## Crystals of three elements: effective hole mass, effective electron mass and band gap

Calculated values of effective hole mass, effective electron mass and band gap are reported here for 9 crystals of three elements. All calculations used WC as implemented in Quantum ESPRESSO 7.5. The geometries were taken from a previous relaxation with PBEsol.

\begin{tabular}{lrrr}
\hline
crystal & hole mass (mₑ) & electron mass (mₑ) & band gap (eV) \\
\hline
CaZn2As2 (P-3m1) & 0.14 & 0.2 & 0.40 \\
Al5Sb3As2 (I-4m2) & 0.18 & 0.1 & 0.70 \\
Tl3IBr2 (P-6m2) & 0.30 & 0.2 & 1.59 \\
Hf2Pb3O7 (I4/mmm) & 0.52 & 0.4 & 2.01 \\
Si4SnC5 (R3m) & 0.60 & 0.4 & 0.71 \\
YGaN2 (R-3m) & 0.67 & 0.4 & 1.45 \\
ScInO3 (R3m) & 0.69 & 0.3 & 2.20 \\
LiInO2 (I4\_1/amd) & 1.06 & 0.3 & 1.91 \\
BaClF (P4/nmm) & 1.49 & 0.5 & 5.22 \\
\hline
\end{tabular}

Where the effective hole mass is larger, the band gap is usually larger too. Compared with Tl3IBr2, Si4SnC5 has a larger effective hole mass (0.60 mₑ against 0.30 mₑ) but a smaller band gap (0.71 eV against 1.59 eV), contrary to the tendency. The largest band gap in the table belongs to BaClF (5.22 eV), the smallest to CaZn2As2 (0.40 eV).